For each of 15 point defects in crystals that contain cobalt, we calculated the density of states near the Fermi level and maximum atomic spin moment with PBEsol, using GPAW 26.7.0, and the results are collected in the table below.

| crystal | crystal structure | defect | DOS within 0.4 eV of the Fermi level (states/eV per atom) | max. spin moment of an atom (μB) |
|---|---|---|---|---|
| Co | fcc | Si-doped, cell of 27 atoms | 1.169 | 1.610 |
| AlFeCo2 | Heusler | Co-on-Al antisite, cell of 32 atoms | 0.533 | 2.670 |
| Fe2Co3Cu3 | P-4m2 | 8.33% Ni | 0.797 | 2.625 |
| FeCoB2 | P2_1/m | 25% Mn | 0.684 | 1.437 |
| Co3Ni4Pt | P4/mmm | 25% Cu | 1.180 | 1.746 |
| CoCu | R-3m | 6.25% Al | 0.940 | 1.578 |
| MnCo2Ge | Heusler | 12.5% V | 0.456 | 2.967 |
| TiTaCoRu | P4mm | 25% Ni | 0.868 | 1.025 |
| Co5Ru2Si2Ge2 | P3m1 | 20% Al | 0.842 | 1.156 |
| CoCu3 | Cmcm | 8.33% Au | 0.711 | 1.593 |
| Co23B6 | Fm-3m | Ni-doped, cell of 29 atoms | 1.115 | 1.931 |
| CoCuBC | Amm2 | Al-doped, cell of 32 atoms | 0.480 | 0.425 |
| TaCo2 | R-3m | Ta vacancy, +1% biaxial strain in the (111) plane, cell of 23 atoms | 1.406 | 0.633 |
| LaCo2P2 | I4/mmm | 25% Ni | 0.798 | 0.552 |
| CoNiSi4 | R-3m | Co-on-Si antisite (10-fold site), cell of 24 atoms | 0.356 | 1.138 |

In this table the density of states near the Fermi level and the maximum atomic spin moment show no clear relation to each other. Of all the crystals in the table, the Ta vacancy in TaCo2 has the highest density of states near the Fermi level, at 1.406 states/eV per atom, and the Co-on-Si antisite in CoNiSi4 the lowest density of states near the Fermi level, at 0.356 states/eV per atom. Fe2Co3Cu3 with 8.33% Ni and LaCo2P2 with 25% Ni have nearly the same density of states near the Fermi level, 0.797 states/eV per atom and 0.798 states/eV per atom, but clearly different values of maximum atomic spin moment: 2.625 μB and 0.552 μB.